Selected crystals that contain oxygen: calculated effective electron mass and band gap

This table contains calculated effective electron mass and band gap for 7 crystals that contain oxygen. Method: AM05. Code: VASP 6.6.1. The atomic positions and cell shapes come from an earlier relaxation with PBEsol. The column of mean atomic mass is obtained directly from the composition.

\begin{tabular}{lrrrr}
\hline
crystal & structure & electron mass (mₑ) & mean atomic mass (u) & band gap (eV) \\
\hline
CaH12Cl2O6 & P321 & 0.5 & 10 & 5.25 \\
TiO2 & P6\_422 & 1.1 & 27 & 3.38 \\
Na2Al3AgO6 & C2/c & 0.4 & 28 & 2.13 \\
Al2SnO5 & Cmcm & 0.4 & 32 & 3.34 \\
Li2TiWO6 & P4/m & 0.5 & 34 & 1.54 \\
Ge3N2O3 & Cmc2\_1 & 0.2 & 37 & 1.47 \\
TaSbO5 & Pm & 0.5 & 55 & 1.25 \\
\hline
\end{tabular}

The band gap ranges from 1.25 eV for TaSbO5 to 5.25 eV for CaH12Cl2O6. A larger band gap mostly goes with a lower mean atomic mass in these crystals. Counter to this, Al2SnO5 combines a larger band gap than Na2Al3AgO6 (3.34 eV against 2.13 eV) with a higher mean atomic mass (32 u against 28 u).